Density of states near the Fermi level and distance to the site's neighbours across a set of point defects in crystals that contain nitrogen

Here are the density of states near the Fermi level and distance to the site's neighbours I got for 12 point defects in crystals that contain nitrogen. All values were calculated in Quantum ESPRESSO with PBEsol.

| crystal | crystal structure | defect | DOS within 0.4 eV of the Fermi level (states/eV per atom) | mean distance to neighbours (Å) |
|---|---|---|---|---|
| YSc5N6 | P-3m1 | Ti-doped, cell of 36 atoms | 0.072 | 2.157 |
| HfWN2 | P-6 | 11.1% Mo | 0.156 | 2.008 |
| Zr4C3N | R-3m | B-doped, cell of 32 atoms | 0.172 | 2.356 |
| ZrN | NiAs type | 12.5% Hf | 0.264 | 2.255 |
| Zr5HfCN5 | P3m1 | S-doped, cell of 36 atoms | 0.301 | 2.491 |
| Zr4CN3 | Pm-3m | 25% Pb | 0.318 | 2.347 |
| TiN | rock salt | O-doped, cell of 32 atoms | 0.398 | 2.196 |
| TiNbN2 | I4_1/amd | 12.5% S | 0.445 | 2.405 |
| Cr2Mo2CN3 | P3m1 | 25% V | 0.449 | 2.079 |
| VMo3N4 | P-3m1 | 25% F, −1% biaxial strain in the (0001) plane | 0.497 | 2.497 |
| WN | WC type | 25% Mo | 0.502 | 2.189 |
| FeN | I-4m2 | 25% Se, +2.4% biaxial strain in the (001) plane | 0.847 | 2.242 |

In this table the density of states near the Fermi level and the distance to the site's neighbours showed no clear relation. Averaged over the 4 crystals that contain zirconium, the distance to the site's neighbours was 2.362 Å. For the others the mean was 2.222 Å. Of all the crystals in the table, VMo3N4 with 25% F came out with the largest distance to the site's neighbours, 2.497 Å, while HfWN2 with 11.1% Mo came out with the smallest distance to the site's neighbours, 2.008 Å.